# Change in volume per atom, substitution energy and distance to the site's neighbours of tungsten-doped crystals

The table lists the change in volume per atom, substitution energy and distance to the site's neighbours of 9 tungsten-doped crystals, as calculated with PBE in the unnamed plane-wave code.

| crystal | crystal structure | defect | change in volume (%) | substitution energy (eV) | mean distance to neighbours (Å) |
|---|---|---|---|---|---|
| HfMoSi2C4 | P3m1 | W-doped, cell of 32 atoms | 0.067 | 0.00 | 2.0334 |
| Nb3Ge | Pm-3n | W-doped, cell of 32 atoms | -0.521 | 0.37 | 2.9747 |
| Nb6AsP5 | C2 | W-doped, cell of 60 atoms | -0.397 | 1.08 | 2.5243 |
| TaNbC2 | P-6m2 | W-doped, cell of 32 atoms | -0.529 | 1.16 | 2.1293 |
| Ta3S2 | Aem2 | W-doped, cell of 40 atoms | -0.570 | 1.22 | 2.4332 |
| VMoN2 | P6_3/mmc | W-doped, cell of 32 atoms | 1.151 | 1.52 | 2.0954 |
| Zr2HfTiSi4 | Pm | W-doped, cell of 32 atoms | -1.648 | 2.02 | 2.6627 |
| Lu8Te | P-62m | W-doped, cell of 27 atoms | -2.409 | 2.27 | 3.4321 |
| ZrHfN2 | P-1 | W-doped, cell of 32 atoms | -1.004 | 3.73 | 2.2814 |

A larger change in volume per atom is in general accompanied by a lower substitution energy. The tendency is not followed by W-doped VMoN2 and W-doped Nb3Ge. Although the change in volume per atom of W-doped VMoN2 is larger (1.151 % against -0.521 %), its substitution energy is higher than that of W-doped Nb3Ge (1.52 eV against 0.37 eV). The energies listed are for neutral defects, the atoms being exchanged with the pure elements.